### Data on films with (10-10) faces: electron affinity and band gap

For 10 films with (10-10) faces, the electron affinity and band gap were calculated with PBE using VASP, and the results are given below.

\begin{tabular}{lrrrr}
\hline
crystal & crystal structure & film & electron affinity (eV) & band gap (eV) \\
\hline
Li3Al2GaO6(10-10) & P31m & 4.6 Å & 3.77 & 2.23 \\
Zn3TeS2(10-10) & – & 10 Å, Te at the surface & 3.59 & 0.84 \\
Na3LiI4(10-10) & R-3m & 6.5 Å & 2.46 & 1.90 \\
LiZnSb(10-10) & P6\_3mc & 15.5 Å & 3.90 & 0.33 \\
Pb3Te2Se(10-10) & P-3m1 & 15.8 Å & 3.96 & 0.62 \\
AlIn5N6(10-10) & P31m & 5.3 Å & 4.71 & 0.26 \\
HfSiO4(10-10) & P6\_3mc & 5.1 Å & 3.08 & 4.53 \\
MgCd2Se3(10-10) & P6\_3mc & 7.5 Å & 4.21 & 1.62 \\
Al3Ga2InSb6(10-10) & P31m & 6.7 Å & 4.47 & 0.54 \\
AlN(10-10) & wurtzite & 5.4 Å & 3.13 & 2.51 \\
\hline
\end{tabular}

Across the table, the band gap tends to be smaller in crystals whose electron affinity is larger. Compare MgCd2Se3(10-10) and LiZnSb(10-10): the electron affinity is 4.21 eV for MgCd2Se3(10-10) and 3.90 eV for LiZnSb(10-10), while the band gap is 1.62 eV and 0.33 eV. So the crystal with the larger electron affinity here has the larger band gap. AlN(10-10) and Na3LiI4(10-10) also break the tendency: AlN(10-10) has the larger electron affinity (3.13 eV against 2.46 eV), yet its band gap is larger (2.51 eV against 1.90 eV). Of all entries, AlIn5N6(10-10) has the largest electron affinity (4.71 eV) and Na3LiI4(10-10) the smallest (2.46 eV).